### A table of mean nearest-neighbour distance, density and band gap for crystals that contain oxygen

For this part of the report we calculated the mean nearest-neighbour distance, density and band gap of 9 crystals that contain oxygen using AM05 in VASP, and the results are collected in the table. Only the mean atomic mass is not a calculated result here. It follows from the formula alone.

| crystal | structure | mean nearest-neighbour distance (Å) | density (g/cm³) | band gap (eV) | mean atomic mass (u) |
|---|---|---|---|---|---|
| ZrSnPb2O6 | Fm-3m | 2.22 | 8.6 | 2.52 | 72.0 |
| SnO2 | Pbcn | 2.05 | 7.0 | 1.25 | 50.2 |
| BaSrZr2O6 | I-42m | 2.21 | 5.9 | 3.52 | 50.3 |
| InCuO2 | P3m1 | 2.06 | 6.4 | 0.00 | 52.6 |
| Zr3HfO8 | Pm-3m | 2.18 | 7.5 | 3.36 | 48.3 |
| NbGaPb2O6 | P4/mmm | 2.11 | 8.9 | 1.16 | 67.3 |
| Hf2SiGeO8 | I-4 | 1.79 | 8.1 | 4.39 | 48.8 |
| ZrSiO4 | F-43m | 1.68 | 2.2 | 5.20 | 30.6 |
| SiGeO4 | Pnc2 | 1.79 | 5.4 | 3.39 | 27.5 |

Of all the crystals in the table, NbGaPb2O6 has the highest density (8.9 g/cm³) and ZrSiO4 the lowest (2.2 g/cm³). Most of the time, the crystals whose density is higher are also the ones whose mean atomic mass is higher. Zr3HfO8 and BaSrZr2O6 depart from this pattern. The density is higher for Zr3HfO8 (7.5 g/cm³) than for BaSrZr2O6 (5.9 g/cm³), yet the mean atomic mass of Zr3HfO8, at 48.3 u, is lower than the 50.3 u found for BaSrZr2O6. Although BaSrZr2O6 has the heavier atoms, they are spread over more volume, 14.223 Å³ versus 10.767 Å³ for Zr3HfO8. That is why BaSrZr2O6 is the less dense of the two. We split the table into the 3 crystals that contain silicon and the others. The mean density is 5.2 g/cm³ for the first group and 7.4 g/cm³ for the second.